### Calculated transverse speed of sound and minimum optical phonon frequency of crystals that contain oxygen

The table lists the transverse speed of sound and minimum optical phonon frequency of 14 crystals that contain oxygen, which we calculate with PBEsol in VASP.

<table>
<tr><th>crystal</th><th>structure</th><th>transverse speed of sound (km/s)</th><th>min. optical phonon at Γ (cm⁻¹)</th></tr>
<tr><td>W2MoO9</td><td>Cmmm</td><td>4.49</td><td>−392.2</td></tr>
<tr><td>ScInO3</td><td>cubic perovskite</td><td>2.75</td><td>−317.1</td></tr>
<tr><td>ZrTiO4</td><td>R-3m</td><td>4.20</td><td>−181.3</td></tr>
<tr><td>SrTi2SnO6</td><td>Fm-3m</td><td>4.32</td><td>−153.0</td></tr>
<tr><td>Cs2Rb2Br2O</td><td>I4/mmm</td><td>1.26</td><td>−26.9</td></tr>
<tr><td>GaCu2BiO4</td><td>P-3m1</td><td>1.91</td><td>30.4</td></tr>
<tr><td>Zn3CdO4</td><td>Amm2</td><td>2.15</td><td>33.5</td></tr>
<tr><td>CdBi2O6</td><td>P-31m</td><td>2.10</td><td>57.1</td></tr>
<tr><td>AgAu3O2</td><td>R-3m</td><td>0.93</td><td>60.5</td></tr>
<tr><td>AlGaCu2O4</td><td>Pnnm</td><td>3.52</td><td>61.9</td></tr>
<tr><td>Cs2TaNbO6</td><td>Pmm2</td><td>2.32</td><td>62.8</td></tr>
<tr><td>MgZnCdO3</td><td>Cm</td><td>2.43</td><td>86.3</td></tr>
<tr><td>KLaO2</td><td>R-3m</td><td>2.82</td><td>88.7</td></tr>
<tr><td>YInO3</td><td>R32</td><td>3.12</td><td>135.0</td></tr>
</table>

The minimum optical phonon frequency ranges from −392.2 cm⁻¹ for W2MoO9 to 135.0 cm⁻¹ for YInO3. Knowing the minimum optical phonon frequency of a crystal here says little about its transverse speed of sound.

A negative frequency in this table stands for an imaginary mode and indicates that the crystal is not stable in the structure considered.